## Films with (11-20) faces that contain nitrogen and their electron affinity, minimum direct gap and ionisation energy

Let's start with the table. It has 14 films with (11-20) faces that contain nitrogen, and the electron affinity, minimum direct gap and ionisation energy for each come from calculations with r2SCAN in VASP. Just so it's clear, the relaxation of the structures was done earlier, with PBEsol.

```
crystal          crystal structure                    film  electron affinity (eV)  minimum direct gap (eV)  ionisation energy (eV)
ZnSnN2(11-20)                 P3m1                   5.1 Å                    5.12                    0.452                    5.54
In2AsN(11-20)                  R3m                   5.8 Å                    4.57                    0.803                    4.99
InN(11-20)                       –  7 Å, In at the surface                    4.77                    0.849                    5.53
AlGaPN(11-20)                 P3m1                   8.7 Å                    4.03                    1.136                    5.16
B2PN(11-20)                   P3m1                   8.6 Å                    3.75                    1.183                    4.80
AlBAsN(11-20)                  R3m                   9.8 Å                    3.83                    1.262                    4.84
B4PN3(11-20)                  P3m1                   5.4 Å                    3.98                    1.338                    5.30
YScIn2N4(11-20)                  –   7 Å, Y at the surface                    2.77                    1.534                    4.25
YScAlN3(11-20)                P3m1                   9.5 Å                    1.92                    1.637                    3.24
Ca2IN(11-20)                  R-3m                   7.5 Å                    1.77                    1.722                    3.47
Li4NCl(11-20)                 R-3m                   5.4 Å                    1.34                    1.753                    3.03
ScGaN2(11-20)                  R3m                   9.9 Å                    2.33                    2.139                    4.36
Ga2AsN(11-20)                 P3m1                   3.6 Å                    3.16                    2.368                    5.53
Ga2PN(11-20)                  P3m1                   3.5 Å                    3.11                    2.601                    5.71
```

Among these crystals, Ga2PN(11-20) has the largest minimum direct gap, 2.601 eV, while ZnSnN2(11-20) has the smallest, 0.452 eV. Now compare electron affinity with minimum direct gap: crystals with a larger electron affinity mostly have a smaller minimum direct gap. Not every crystal fits, though. Ga2AsN(11-20) has an electron affinity of 3.16 eV against 1.92 eV for YScAlN3(11-20), but its minimum direct gap, at 2.368 eV, is larger than the 1.637 eV of YScAlN3(11-20). Take the 4 crystals that contain gallium. Their mean minimum direct gap is 2.061 eV. For the remaining crystals it's 1.253 eV.